**Comparison of crystals that contain oxygen by band gaps**

Below are the band gaps of 9 crystals that contain oxygen, obtained from optB88-vdW calculations in VASP 6.6.1. Before these calculations, the geometries were relaxed with r2SCAN. The column of mean atomic mass is fixed by the composition and does not depend on the calculations.

| crystal | mean atomic mass (u) | band gap (eV) |
|---|---|---|
| GeSn3O8 (C2/m) | 46 | 1.1 |
| GaCuO2 (R-3m) | 41 | 1.0 |
| W3MoO12 (P4mm) | 52 | 0.2 |
| CdO (wurtzite) | 64 | 0.0 |
| TiWO5 (Pmn2_1) | 45 | 1.2 |
| Ba2LuTaO6 (P4/mmm) | 73 | 0.3 |
| K2SeOF4 (Cmcm) | 31 | 5.2 |
| TiO2 (Pbca) | 27 | 2.3 |
| InGaZnO4 (R3m) | 45 | 1.3 |

Crystals with a higher mean atomic mass tend to have a smaller band gap. One departure from this trend concerns TiWO5 and GaCuO2. Although the mean atomic mass of TiWO5 is higher (45 u versus 41 u), its band gap is larger (1.2 eV versus 1.0 eV). The smallest band gap, 0.0 eV, belongs to CdO, and the largest, 5.2 eV, to K2SeOF4.